Table of point defects in crystals that contain aluminium with density of states near the Fermi level and defect formation energy

The numbers below are calculated, not measured: density of states near the Fermi level and defect formation energy for 6 point defects in crystals that contain aluminium, obtained with LDA in GPAW.

| crystal | crystal structure | defect | DOS within 0.4 eV of the Fermi level (states/eV per atom) | defect formation energy (eV) |
|---|---|---|---|---|
| TiTaAl6 | Cmmm | Al vacancy (site 2 of 3), +1.5% biaxial strain in the (001) plane, cell of 31 atoms | 0.44 | 2.8 |
| Al4Ni2AgRu | P4/mmm | Ni vacancy (site 1 of 2), cell of 31 atoms | 0.43 | 1.2 |
| TiNbAl6 | C2/m | Nb-on-Al antisite (next to 8 Al, 3 Nb and 1 Ti), cell of 24 atoms | 0.38 | 1.7 |
| Al3CoAu | P3m1 | Al vacancy (9-fold site), cell of 29 atoms | 0.35 | 2.6 |
| AlRe2B2 | Cmmm | B vacancy, cell of 24 atoms | 0.30 | -0.7 |
| Ta2NbAl9 | C2/m | N interstitial, cell of 37 atoms | 0.22 | 0.1 |

There is a general tendency for the density of states near the Fermi level to be higher when the defect formation energy is higher, but it is a tendency, not a strict rule. For the Al vacancy in Al3CoAu and the Ni vacancy in Al4Ni2AgRu, the defect formation energy is 2.6 eV and 1.2 eV, and the density of states near the Fermi level is 0.35 states/eV per atom and 0.43 states/eV per atom. Here the crystal with the higher defect formation energy has the lower density of states near the Fermi level, against the tendency. These are neutral defects, with energies given for exchange of atoms with the pure elements.